## Computed maximum atomic spin moments for crystals that contain hafnium

For 11 crystals that contain hafnium, we calculate the maximum atomic spin moments with WC, running the calculations in FLEUR, and collect the results in the table below. All calculations start from crystal structures that PBEsol has already relaxed. We take the mean atomic mass straight from each formula rather than from the calculations.

```
crystal       structure  mean atomic mass (u)  max. spin moment of an atom (μB)
BaHfFe2O6           R32                  52.4                              2.59
HfCu          CsCl type                 121.0                              0.00
HfVO4              R-3m                  48.9                              0.99
HfFe2       cubic Laves                  96.7                              1.70
HfFe6Ge6         P6/mmm                  73.0                              1.34
HfFe2PbO6           R32                  59.3                              2.54
HfTi2CrN4          Cmmm                  47.8                              1.44
HfTi2NbO8          C2/m                  41.3                              0.15
HfRuSn2O6         Fm-3m                  61.3                              1.19
HfTi2NbO8          Cmmm                  41.3                              0.23
Cs2HfTiBr6        P-3m1                  97.2                              1.22
```

Between HfCu, at 0.00 μB, and BaHfFe2O6, at 2.59 μB, lie the maximum atomic spin moments of all the other crystals. The mean atomic mass and the maximum atomic spin moment show no clear relation in this table. The mean maximum atomic spin moment reaches 2.04 μB in the 4 crystals that contain iron and 0.75 μB in the remaining crystals.